## Debye temperature and degree of spin polarisation near the Fermi level across crystals of two elements

This table covers 7 crystals of two elements. It shows Debye temperature and degree of spin polarisation near the Fermi level. These were computed with PBEsol, using VASP.

| crystal | structure | elastic Debye temperature (K) | degree of spin polarisation (%) |
|---|---|---|---|
| CoNi3 | Cu3Au type | 522 | 79.73 |
| GaFe | CsCl type | 469 | 72.93 |
| Co7Pt | Fm-3m | 468 | 73.10 |
| NiCu | R-3m | 447 | 24.79 |
| FeO | rock salt | 439 | 93.00 |
| MnCo2 | cubic Laves | 426 | 55.71 |
| EuSe | rock salt | 248 | 93.82 |

Knowing the Debye temperature of a crystal here does not help to guess its degree of spin polarisation near the Fermi level. EuSe has the highest degree of spin polarisation near the Fermi level, at 93.82 %. NiCu has the lowest, at 24.79 %.